Computed maximum atomic spin moment, Fermi velocity and density of states near the Fermi level of crystals of three elements

Listed below are 15 crystals of three elements with their maximum atomic spin moment, Fermi velocity and density of states near the Fermi level, all calculated with r2SCAN in VASP. Geometries come from an earlier relaxation with PBEsol.

\begin{tabular}{lrrr}
\hline
crystal & max. spin moment of an atom (μB) & mean Fermi velocity (×10⁵ m/s) & DOS within 0.2 eV of the Fermi level (states/eV per atom) \\
\hline
FeNiO2 (P4/mmm) & 3.8 & 1.53 & 0.617 \\
Al2CoRh (P4/mmm) & 0.6 & 4.87 & 0.260 \\
MnRh2Ge (Heusler) & 3.9 & 5.67 & 0.291 \\
CoNiRu (P3m1) & 1.9 & 3.51 & 1.094 \\
AlCoAu (P3m1) & 1.6 & 5.29 & 0.372 \\
Mn2PBr (P3m1) & 4.1 & 2.99 & 0.441 \\
TaCrN2 (I4mm) & 2.5 & 4.18 & 0.466 \\
CaCoO2 (P4/mmm) & 1.9 & 3.00 & 0.661 \\
NbCrSe2 (P-6m2) & 3.9 & 3.65 & 0.344 \\
FeCoPt2 (Pmmm) & 3.3 & 4.51 & 0.608 \\
FeCoPd2 (Pmmm) & 3.2 & 4.11 & 0.669 \\
TbZn2In (Heusler) & 5.8 & 3.29 & 0.514 \\
ZnCo2Ni (P4/mmm) & 1.8 & 3.21 & 0.711 \\
LuVHg (I4mm) & 2.8 & 3.19 & 0.383 \\
Co2NiAg (Pmm2) & 2.0 & 3.11 & 0.843 \\
\hline
\end{tabular}

Here, Fermi velocity and maximum atomic spin moment show no consistent connection. Of the entries, 8 contain cobalt. Their mean maximum atomic spin moment is 2.0 μB, against 3.8 μB for the remainder.